### Table of effective electron mass and mean nearest-neighbour distance for crystals that contain gallium

With PBE+D3(BJ) in VASP, we calculate the effective electron mass and mean nearest-neighbour distance of 16 crystals that contain gallium and list them below.

```json
[
  {"crystal": "GaInSe2 (P3m1)", "electron mass (mₑ)": 0.1, "mean nearest-neighbour distance (Å)": 2.5719},
  {"crystal": "GaInSe2 (P-6m2)", "electron mass (mₑ)": 0.1, "mean nearest-neighbour distance (Å)": 2.5573},
  {"crystal": "Ga6In2TeSe7 (P3m1)", "electron mass (mₑ)": 0.1, "mean nearest-neighbour distance (Å)": 2.5284},
  {"crystal": "GaInSeS (P-6m2)", "electron mass (mₑ)": 0.1, "mean nearest-neighbour distance (Å)": 2.5094},
  {"crystal": "Ga2PBr (R3m)", "electron mass (mₑ)": 0.4, "mean nearest-neighbour distance (Å)": 2.5006},
  {"crystal": "Al4Ga2Sb3As2P (Pm)", "electron mass (mₑ)": 0.1, "mean nearest-neighbour distance (Å)": 2.4944},
  {"crystal": "NaGa2AgBr8 (Amm2)", "electron mass (mₑ)": 0.5, "mean nearest-neighbour distance (Å)": 2.4425},
  {"crystal": "GaInS2 (R3m)", "electron mass (mₑ)": 0.2, "mean nearest-neighbour distance (Å)": 2.4415},
  {"crystal": "Ga4Se3S (R3m)", "electron mass (mₑ)": 0.1, "mean nearest-neighbour distance (Å)": 2.4359},
  {"crystal": "Ga4Se3S (P3m1)", "electron mass (mₑ)": 0.1, "mean nearest-neighbour distance (Å)": 2.4356},
  {"crystal": "GaCuBr2Cl2 (Cm)", "electron mass (mₑ)": 0.5, "mean nearest-neighbour distance (Å)": 2.4114},
  {"crystal": "Ga7InSe4S4 (Cm)", "electron mass (mₑ)": 0.2, "mean nearest-neighbour distance (Å)": 2.4075},
  {"crystal": "NbGaO4 (P2/m)", "electron mass (mₑ)": 0.6, "mean nearest-neighbour distance (Å)": 1.9921},
  {"crystal": "Ga3AlN4 (Pmm2)", "electron mass (mₑ)": 0.2, "mean nearest-neighbour distance (Å)": 1.8281},
  {"crystal": "GaB3PN3 (P3m1)", "electron mass (mₑ)": 0.5, "mean nearest-neighbour distance (Å)": 1.6970},
  {"crystal": "AlGa2B3N6 (P-6)", "electron mass (mₑ)": 0.5, "mean nearest-neighbour distance (Å)": 1.5586}
]
```

The mean nearest-neighbour distance ranges from 1.5586 Å for AlGa2B3N6 to 2.5719 Å for GaInSe2 (P3m1). Crystals with a larger effective electron mass mostly have a smaller mean nearest-neighbour distance. Compare Ga2PBr and Ga4Se3S (P3m1). The effective electron mass of Ga2PBr is larger, 0.4 mₑ against 0.1 mₑ, but its mean nearest-neighbour distance is larger: 2.5006 Å against 2.4356 Å.